# Overview of the calculated maximum atomic spin moment and maximum gap near the Fermi level of sulfur-doped crystals

For 8 sulfur-doped crystals, the maximum atomic spin moment and maximum gap near the Fermi level were calculated with HSE06@PBE. The calculations were performed with GPAW, and the results are collected in the table. Prior to these calculations, all structures had been relaxed with PBE.

| crystal | crystal structure | defect | max. spin moment of an atom (μB) | max. gap near the Fermi level (eV) |
|---|---|---|---|---|
| Li4BrCl3 | Cmmm | S-doped, cell of 32 atoms | 0.381 | 4.521 |
| BaSrCl2F2 | Imma | S-doped, cell of 24 atoms | 0.436 | 3.849 |
| Ca3PbF8 | Cmmm | S-doped, cell of 24 atoms | 0.314 | 3.483 |
| Na2HCl | C2/m | S-doped, +0.5% biaxial strain in the (10-10) plane, cell of 36 atoms | 0.401 | 3.345 |
| MgCl2 | P4_2/mnm | S-doped, −1% biaxial strain in the (001) plane, cell of 24 atoms | 0.454 | 3.155 |
| Li16Nb2N8O | R-3 | S-doped, cell of 27 atoms | 0.261 | 3.114 |
| Si3N4 | P31c | S-doped, cell of 28 atoms | 0.188 | 2.815 |
| CsK3Br4 | Im-3m | S-doped, cell of 32 atoms | 0.430 | 2.568 |

The largest maximum atomic spin moment in the table is found for S-doped MgCl2, at 0.454 μB, and the smallest for S-doped Si3N4, at 0.188 μB. For the crystals in the table, the maximum atomic spin moment gives no clear indication of the maximum gap near the Fermi level. Among the crystals in the table, 4 contain chlorine. Their mean maximum atomic spin moment is 0.418 μB, while that of the others is 0.298 μB. The maximum atomic spin moment of S-doped BaSrCl2F2 is 0.436 μB, close to the 0.430 μB of S-doped CsK3Br4, whereas the maximum gap near the Fermi level is 3.849 eV for S-doped BaSrCl2F2 and 2.568 eV for S-doped CsK3Br4.